The table lists band gaps for 18 crystals that contain oxygen, calculated with PBE+D3(BJ) in VASP. The mean atomic mass is taken from the formula, not computed.

```
crystal      structure  mean atomic mass (u)  band gap (eV)
Al2Te2O          P-3m1                 65.03           0.00
MgO           P6_3/mmc                 20.15           3.44
AsPH8C4S2O         P-1                 14.24           3.03
SnO                 C2                 67.35           0.00
Tl2Te2O          P-3m1                135.99           0.00
Ba16O            P-4m2                130.19           0.00
SiO2              Ibam                 20.03           4.81
Al2O3             Pmm2                 20.39           3.78
S3O           P6_3/mmc                 28.04           0.00
TiO2                P1                 26.62           1.30
SiO2             Fd-3m                 20.03           5.40
Ta4O            P4/mmm                147.96           0.00
ZrO2          P4_2/nmc                 41.07           4.07
Al2O3            P-3m1                 20.39           1.33
SnPb3O4           Pmm2                100.54           0.80
PbO2          fluorite                 79.73           0.00
H4CO        P2_12_12_1                  5.34           5.62
Ba16O             Amm2                130.19           0.00
```

- SiO2 (Fd-3m) and Al2O3 (P-3m1) have nearly the same mean atomic mass (20.03 u and 20.39 u) but clearly different band gaps (5.40 eV and 1.33 eV).
- Crystals with a higher mean atomic mass tend to have a smaller band gap.
- An exception: SnPb3O4 has a higher mean atomic mass than S3O (100.54 u against 28.04 u), yet its band gap is larger (0.80 eV against 0.00 eV).